**Crystals of space group P3m1 compared by mean nearest-neighbour distance and density**

This table gives the mean nearest-neighbour distance and density of 11 crystals of space group P3m1. The figures were calculated, using PET-OMAD-S within UPET 0.3.1. Bear in mind that the mean atomic mass is a property of the formula alone and not an output of the calculations.

| crystal | mean nearest-neighbour distance (Å) | density (g/cm³) | mean atomic mass (u) |
|---|---|---|---|
| AuPdSiSb | 2.61 | 9.9 | 113.3 |
| In3SbP2 | 2.59 | 5.2 | 88.0 |
| Cu2AgRu | 2.57 | 10.5 | 84.0 |
| Ga4In2Sb5N | 2.52 | 5.7 | 94.3 |
| GaInAs2 | 2.50 | 5.4 | 83.6 |
| SiGe5 | 2.42 | 4.9 | 65.2 |
| Si2Ge5C | 2.23 | 4.7 | 53.9 |
| ZrTaCN | 2.22 | 10.9 | 74.5 |
| Ti3Mo3Si2C4 | 2.19 | 6.4 | 44.6 |
| TiCr3Al2C2 | 2.14 | 5.1 | 35.2 |
| In2BN3 | 1.86 | 6.4 | 47.1 |

For the mean nearest-neighbour distance, the extremes are AuPdSiSb (2.61 Å) and In2BN3 (1.86 Å), the former being the largest and the latter the smallest. As a general trend, a crystal with a higher mean atomic mass tends to have a larger mean nearest-neighbour distance too. One case running against this is Ga4In2Sb5N, whose mean atomic mass (94.3 u) exceeds that of In3SbP2 (88.0 u) while its mean nearest-neighbour distance (2.52 Å) is smaller than that of In3SbP2 (2.59 Å).